### Vanadium-doped crystals: distance to the site's neighbours and change in volume per atom

For 14 vanadium-doped crystals, the distance to the site's neighbours and change in volume per atom were calculated with PET-OMat-S using UPET 0.3.1, and the results are collected below.

```
crystal  crystal structure                     defect  mean distance to neighbours (Å)  change in volume (%)
TaC              rock salt  V-doped, cell of 32 atoms                            2.207                  −0.9
HfTi3               P4/mmm  V-doped, cell of 32 atoms                            2.996                  −1.2
NbSi2               P6_422  V-doped, cell of 27 atoms                            2.666                  −1.4
ZrSiO4              I4_1/a  V-doped, cell of 24 atoms                            2.157                  −2.6
TiZnO3                 R3c  V-doped, cell of 40 atoms                            1.887                  −0.4
TaSiC2                P3m1  V-doped, cell of 36 atoms                            2.000                  −1.2
ScN              rock salt  V-doped, cell of 32 atoms                            2.175                  −1.8
TaNbO5              P2_1/m  V-doped, cell of 28 atoms                            1.989                  −1.2
Li5TiP3               C2/c  V-doped, cell of 36 atoms                            2.318                  −1.1
W3MoO12               P4mm  V-doped, cell of 32 atoms                            1.870                  −1.0
ZnS                 P6_3mc  V-doped, cell of 48 atoms                            2.366                   0.2
TiNiSi2             P4/mmm  V-doped, cell of 32 atoms                            2.594                  −0.8
Li4GeO4               Cmcm  V-doped, cell of 36 atoms                            1.834                   0.7
ZrTi3N4              Pm-3m  V-doped, cell of 32 atoms                            2.105                  −2.3
```

Of all the crystals listed, V-doped Li4GeO4 comes out with the largest change in volume per atom (0.7 %), while V-doped ZrSiO4 has the smallest (−2.6 %). In this table, the change in volume per atom and the distance to the site's neighbours show no clear relation.